# Calculated defect formation energy, maximum gap near the Fermi level and maximum atomic spin moment for point defects in crystals that contain boron

All 12 point defects in crystals that contain boron in the table were run with PBE in VASP, and the columns give defect formation energy, maximum gap near the Fermi level and maximum atomic spin moment.

| crystal | crystal structure | defect | defect formation energy (eV) | max. gap near the Fermi level (eV) | max. spin moment of an atom (μB) |
|---|---|---|---|---|---|
| B2SbAs | R3m | As vacancy, cell of 27 atoms | 5.38 | 0.295 | 0.169 |
| B4P3N | Pmm2 | B interstitial, cell of 33 atoms | 1.11 | 0.705 | 0.246 |
| B6As | R-3m | As vacancy, cell of 27 atoms | 5.53 | 0.769 | 0.107 |
| BP | – | P vacancy, sheet, cell of 31 atoms | 6.60 | 0.775 | 0.136 |
| BaZnBO3F | P-6 | F vacancy, cell of 27 atoms | 5.36 | 1.873 | 0.097 |
| BN | zinc blende | N interstitial, cell of 33 atoms | 11.40 | 1.892 | 0.274 |
| AlBN2 | R3m | N vacancy (next to 1 B), cell of 27 atoms | 4.33 | 2.552 | 0.243 |
| TaNbB2O8 | I-4m2 | Ta-on-B antisite (site 2 of 2), cell of 48 atoms | 6.10 | 2.804 | 0.529 |
| GaBO3 | R-3c | Ga vacancy, cell of 39 atoms | 9.54 | 3.893 | 0.259 |
| AlB2N3 | Cmc2_1 | Al vacancy, cell of 47 atoms | 5.88 | 3.894 | 0.399 |
| KBe2BO3F2 | R32 | B vacancy, cell of 35 atoms | 11.37 | 4.662 | 0.708 |
| BPO4 | I-4 | B vacancy, cell of 29 atoms | 11.22 | 5.927 | 0.485 |

Mostly, the crystals with a larger maximum gap near the Fermi level also show a larger maximum atomic spin moment. Against the tendency, the F vacancy in BaZnBO3F and the As vacancy in B2SbAs stand the other way round in maximum atomic spin moment: the F vacancy in BaZnBO3F has the larger maximum gap near the Fermi level (1.873 eV vs. 0.295 eV), but a maximum atomic spin moment of 0.097 μB, which is smaller than 0.169 μB. For the 5 entries that contain oxygen, the mean maximum atomic spin moment comes to 0.416 μB. The remaining crystals average 0.225 μB. The B vacancy in KBe2BO3F2 has the largest maximum atomic spin moment here (0.708 μB), and the F vacancy in BaZnBO3F the smallest (0.097 μB). Energies refer to neutral defects, with atoms exchanged with the pure elements.